For 9 crystals of space group P4/mmm, we collect here the Fermi velocities as obtained from r2SCAN calculations carried out in Quantum ESPRESSO. The crystal structures entering these calculations had been relaxed with PBE in a prior step. Unlike the other columns, the mean atomic mass is fixed by the formula and needs no calculation.

```
crystal  mean Fermi velocity (×10⁵ m/s)  mean atomic mass (u)
NbAl                              5.563                 59.94
CoNiSi2                           4.197                 43.45
ZnCuO2                            4.550                 40.23
TiPdSi2                           4.693                 52.61
Mn2CoPd                           4.969                 68.81
IrRu                              6.984                146.64
VZn2Al                            4.841                 52.17
Zn2PdPt                           8.223                108.06
TaRu                              4.969                141.01
```

Of all entries, Zn2PdPt shows the highest Fermi velocity and CoNiSi2 the lowest. A higher Fermi velocity generally goes along with a higher mean atomic mass in this set. Among the departures from this tendency is NbAl. Its Fermi velocity of 5.563 ×10⁵ m/s exceeds the 4.969 ×10⁵ m/s of TaRu, whereas its mean atomic mass (59.94 u) is lower than the 141.01 u found for TaRu.